# The defect formation energy and maximum atomic spin moment of hydrogen interstitials

The table lists the defect formation energy and maximum atomic spin moment of 15 hydrogen interstitials. All values were calculated with PBEsol in Quantum ESPRESSO 7.5.

| crystal | crystal structure | defect | defect formation energy (eV) | max. spin moment of an atom (μB) |
|---|---|---|---|---|
| CrHO2 | Cm | H interstitial, cell of 33 atoms | 1.9 | 2.628 |
| NiPtF6 | R-3 | H interstitial, cell of 33 atoms | 0.1 | 1.558 |
| NbVO4 | P-42_1m | H interstitial, cell of 25 atoms | 0.4 | 1.376 |
| Al2O3 | R-3c | H interstitial, cell of 41 atoms | 3.4 | 0.525 |
| MgH4C4O4 | C2 | H interstitial, cell of 27 atoms | 2.1 | 0.141 |
| YScTa2O8 | P2 | H interstitial, cell of 25 atoms | 1.7 | 0.139 |
| CrSi | P2_13 | H interstitial, cell of 33 atoms | 0.0 | 0.130 |
| Sr3AsCl3 | Pm-3m | H interstitial, cell of 29 atoms | 1.1 | 0.126 |
| HfSiO4 | I4_1/a | H interstitial, cell of 25 atoms | 3.5 | 0.123 |
| Al2PbS4 | Cccm | H interstitial, cell of 29 atoms | 1.8 | 0.108 |
| LiC | Immm | H interstitial, −1.2% biaxial strain in the (001) plane, cell of 33 atoms | 1.1 | 0.090 |
| BaHCl | P4/nmm | H interstitial, cell of 25 atoms | 1.6 | 0.047 |
| Y2O3 | Ia-3 | H interstitial, cell of 41 atoms | 2.0 | 0.044 |
| LiSi2N3 | Cmc2_1 | H interstitial, cell of 37 atoms | 2.9 | 0.028 |
| Fe | fcc | H interstitial, cell of 28 atoms | -0.1 | 0.005 |

The table shows no clear relation between the defect formation energy and the maximum atomic spin moment. The H interstitial in CrHO2 has the largest maximum atomic spin moment in the table, at 2.628 μB. The H interstitial in Fe has the smallest, at 0.005 μB. The defects considered are neutral. Energies use the pure elements as the source and sink of atoms.